# Minimum direct gap, ionisation energy and mean nearest-neighbour distance of films with (0001) faces: calculated values

I ran PBEsol calculations in Quantum ESPRESSO for 9 films with (0001) faces, and the table gives their minimum direct gap, ionisation energy and mean nearest-neighbour distance.

```
crystal           crystal structure                    film  minimum direct gap (eV)  ionisation energy (eV)  mean nearest-neighbour distance (Å)
CaZn2Sb2(0001)                    –  8 Å, Zn at the surface                     0.24                     5.1                                2.811
Zr2HfS6(0001)                 P-3m1                   8.7 Å                     0.39                     5.2                                2.542
Sr3AlN3(0001)                P6_3/m                   5.3 Å                     0.75                     3.3                                2.149
Ba9GaIn2N9(0001)                  –  8 Å, In at the surface                     0.80                     3.1                                2.323
ScInO3(0001)                    R-3                  14.4 Å                     2.95                     6.3                                2.057
Y2O3(0001)                     R-3c                   7.5 Å                     3.12                     4.2                                2.145
CaSnO3(0001)                    R-3                  20.3 Å                     3.20                     4.4                                2.103
MgTiO3(0001)                    R-3                  18.5 Å                     3.59                     5.9                                1.894
Al2O3(0001)                       –  9 Å, Al at the surface                     4.89                     6.6                                1.798
```

- Where the mean nearest-neighbour distance is larger, the minimum direct gap is mostly smaller.
- An exception to this is Ba9GaIn2N9(0001). Its mean nearest-neighbour distance (2.323 Å) is larger than that of Sr3AlN3(0001) (2.149 Å), yet its minimum direct gap (0.80 eV) is larger than the 0.75 eV of Sr3AlN3(0001).
- For Sr3AlN3(0001) the minimum direct gap is 0.75 eV and for Y2O3(0001) it is 3.12 eV, a clear difference, even though their mean nearest-neighbour distance values, 2.149 Å and 2.145 Å, are nearly the same.
- In this set, Al2O3(0001) has the largest minimum direct gap and CaZn2Sb2(0001) the smallest minimum direct gap, with values of 4.89 eV and 0.24 eV.
- For the crystals that contain oxygen, 5 in all, the mean minimum direct gap comes to 3.55 eV, against 0.55 eV for the remaining ones.